# Poisson's ratio, shear modulus, bulk modulus and elastic constant C13 in a set of crystals that contain cobalt

The table lists the Poisson's ratio, shear modulus, bulk modulus and elastic constant C13 of 11 crystals that contain cobalt, calculated with SevenNet-l3i5 in SevenNet. The results say nothing about whether each crystal can be made. Some of them have been described only on paper.

```
crystal	Poisson's ratio	shear modulus (GPa)	bulk modulus (GPa)	C13 (GPa)
ZnCoTe2 (P-3m1)	0.34	24	65.85	49.06
Al6CoCu2Ag (P3m1)	0.35	34	106.03	75.42
CdFeCoPb (P4mm)	0.41	19	95.53	85.84
Ti3Co8W (R3m)	0.33	75	195.19	135.68
FeCo6RuSi8 (R3)	0.34	72	200.35	142.89
TiTa2Co9 (P-3m1)	0.35	71	210.34	147.84
FeCoSi4 (R-3m)	0.45	18	174.66	153.20
VCo2MoSi2 (P-4m2)	0.39	48	192.10	159.76
CoNiCu (I4mm)	0.32	79	194.12	160.84
Al2CoRh (P4/mmm)	0.34	72	195.27	165.24
CoNiPt2 (I-4m2)	0.36	75	236.43	207.16
```

The shear modulus and the bulk modulus tend to rise together: a higher shear modulus usually goes with a higher bulk modulus. The tendency does not hold for CoNiCu and TiTa2Co9. Although the shear modulus of CoNiCu is higher (79 GPa against 71 GPa), its bulk modulus is lower (194.12 GPa against 210.34 GPa). The highest bulk modulus belongs to CoNiPt2, at 236.43 GPa, while ZnCoTe2 has the lowest, at 65.85 GPa.